This data set lists the defect formation energy, outward shift of the neighbours and maximum shift of a host atom of 11 copper vacancies, all calculated with PBEsol in VASP 6.6.1.

| crystal | crystal structure | defect | defect formation energy (eV) | mean outward shift of neighbours (Å) | max. shift of a host atom (Å) |
|---|---|---|---|---|---|
| Al4CoCu | P4/mmm | Cu vacancy, cell of 23 atoms | 0.780 | -0.05 | 0.086 |
| CuP2 | P2_1/c | Cu vacancy, cell of 23 atoms | 0.517 | -0.03 | 0.172 |
| KCu4Se3 | P4/mmm | Cu vacancy, cell of 31 atoms | 0.251 | -0.06 | 0.214 |
| SrHfCu10 | P6/mmm | Cu vacancy (site 3 of 3), cell of 35 atoms | 0.324 | 0.07 | 0.272 |
| NiCuSi | half-Heusler | Cu vacancy, cell of 23 atoms | -0.649 | -0.68 | 0.950 |
| SrCu2Sb2 | P4/nmm | Cu vacancy (5-fold site), cell of 29 atoms | 0.258 | -0.09 | 0.235 |
| SrTiCuH6 | F-43m | Cu vacancy, cell of 35 atoms | 0.809 | 0.09 | 0.150 |
| CuRh2S4 | spinel | Cu vacancy, cell of 27 atoms | 1.537 | -0.03 | 0.041 |
| Al5Cu4Ir | P4/m | Cu vacancy, cell of 29 atoms | 0.295 | -0.08 | 0.106 |
| Al2Cu | Cmmm | Cu vacancy, cell of 35 atoms | 0.822 | -0.01 | 0.084 |
| NiCu7 | Fm-3m | Cu vacancy (next to 12 Cu), cell of 31 atoms | 1.214 | -0.03 | 0.031 |

- The outward shift of the neighbours is largest for the Cu vacancy in SrTiCuH6, with 0.09 Å, and smallest for the Cu vacancy in NiCuSi, with -0.68 Å.
- A higher defect formation energy mostly goes together with a larger outward shift of the neighbours in this set, with some exceptions.
- Set against the Cu vacancy in SrHfCu10, the Cu vacancy in CuRh2S4 breaks the pattern: with 1.537 eV its defect formation energy is higher than the 0.324 eV of the Cu vacancy in SrHfCu10, but with -0.03 Å its outward shift of the neighbours is smaller than the 0.07 Å of the Cu vacancy in SrHfCu10.

The energies listed for the defects assume that the defects are neutral and that atoms are exchanged with the pure elements.